Band gap, density and volume per atom of crystals of space group Imm2 that contain selenium

This table holds calculated values of the band gap, density and volume per atom for 10 crystals of space group Imm2 that contain selenium. All calculations used PBE and were run in Quantum ESPRESSO.

```
crystal	band gap (eV)	density (g/cm³)	volume per atom (Å³)
GeSb2Te3Se	0.000	5.7	32.3
Hg3TeSeS	0.000	7.4	31.4
Sc2GeTe3Se	0.277	5.3	28.1
Zn3Te2Se	0.928	5.4	27.4
ZrAu2PbSe4	0.000	7.6	27.4
Zn3Cd4Se7	0.587	5.3	27.0
Zn7Te2Se2S3	0.867	4.9	23.5
Zn3Se2S	1.356	4.8	22.3
MnCrSe2	0.000	5.9	18.8
Nb2GeSe	0.000	7.8	17.9
```

- Averaged over the 4 crystals that contain zinc, the band gap is 0.934 eV. For the rest it is 0.046 eV.
- In most cases, the crystal with the larger band gap has the lower density.
- An example that does not fit is Zn3Te2Se, whose band gap (0.928 eV) is larger than that of Sc2GeTe3Se (0.277 eV), although its density (5.4 g/cm³) is higher than that of Sc2GeTe3Se (5.3 g/cm³).

Band gaps calculated with PBE are usually smaller than measured ones. Keep in mind that PBE usually gives slightly larger volumes than measured, so the densities come out slightly too low.